We consider 13 point defects in crystals that contain mercury. For each of them, distance to the site's neighbours and change in volume per atom were calculated with PET-OMAD-S, using UPET.

| crystal | crystal structure | defect | mean distance to neighbours (Å) | change in volume (%) |
|---|---|---|---|---|
| Cd3Hg2Te5 | R3m | 16.7% Ga | 2.709 | -0.679 |
| HgCdTe2 | P-4m2 | Sb-doped, cell of 32 atoms | 2.721 | -0.289 |
| HgTe | P3_121 | Se-doped, cell of 24 atoms | 2.799 | -1.193 |
| LiMgHgPd | F-43m | Zn-doped, cell of 32 atoms | 2.672 | -1.311 |
| Mg2Zn2Hg3Te7 | Cm | 7.14% Sb | 2.683 | -0.243 |
| HgGeSb2 | R3m | 12.5% Si | 2.487 | -5.758 |
| MgHgPtSi | P6_3mc | Zn-doped, cell of 32 atoms | 2.795 | -1.250 |
| LaHg | P4/mmm | Ga-doped, +3% biaxial strain in the (001) plane, cell of 32 atoms | 3.506 | -0.749 |
| Cu2HgGeS4 | Pmn2_1 | Cl-doped, cell of 32 atoms | 2.727 | 1.571 |
| Cu2HgSnTe4 | I-42m | Li-doped, cell of 40 atoms | 2.705 | -1.055 |
| HgSO4 | Pmn2_1 | 25% In | 2.158 | -0.384 |
| Zn3HgSe2S2 | Cm | 16.7% Al | 2.350 | 1.540 |
| Zn2CdHgS4 | P3m1 | 25% As, +2.4% biaxial strain in the (0001) plane | 2.503 | 3.018 |

- Plotting the change in volume per atom against the distance to the site's neighbours would give a scattered picture. In this table the two show no clear connection.
- Look at the column for the change in volume per atom. Its largest entry, 3.018 %, is that of Zn2CdHgS4 with 25% As. Its smallest entry, -5.758 %, is that of HgGeSb2 with 12.5% Si.
- Split the table into two groups. The 4 crystals that contain sulfur have a mean change in volume per atom of 1.436 %. The others have a mean of -1.392 %.
- Two crystals can match in the distance to the site's neighbours and still differ in the change in volume per atom. For HgGeSb2 with 12.5% Si and Zn2CdHgS4 with 25% As the distances to the site's neighbours are 2.487 Å and 2.503 Å. The changes in volume per atom are -5.758 % and 3.018 %.